### Crystals that contain gadolinium: net spin moment per atom, density and mean nearest-neighbour distance

Tabulated are calculated net spin moment per atom, density and mean nearest-neighbour distance (PBEsol, the unnamed code) for 9 crystals that contain gadolinium.

\begin{tabular}{lrrr}
\hline
crystal & net moment per atom (μB) & density (g/cm³) & mean nearest-neighbour distance (Å) \\
\hline
GdY3Ti4O12 (Pm) & 0.489 & 5.929 & 2.056 \\
GdY3Cu2O8 (Amm2) & 0.500 & 6.616 & 2.095 \\
Gd2O3 (P-4m2) & 2.800 & 7.575 & 2.284 \\
Gd3YCu2O8 (Amm2) & 1.499 & 7.810 & 2.104 \\
Gd4BiSbO4 (Pmmn) & 2.783 & 8.542 & 2.491 \\
GdCd (CsCl type) & 3.792 & 8.755 & 3.215 \\
Th2GdFe9 (R3m) & 1.962 & 10.487 & 2.572 \\
GdPtSb (half-Heusler) & 2.333 & 11.103 & 2.845 \\
GdIr3 (Cu3Au type) & 1.685 & 18.821 & 2.839 \\
\hline
\end{tabular}

A higher density tends to go with a larger mean nearest-neighbour distance. Compared with GdCd, GdIr3 has a higher density, 18.821 g/cm³ against 8.755 g/cm³, but a smaller mean nearest-neighbour distance, 2.839 Å against 3.215 Å. Among these crystals, GdCd shows the largest mean nearest-neighbour distance and GdY3Ti4O12 the smallest, with 3.215 Å and 2.056 Å.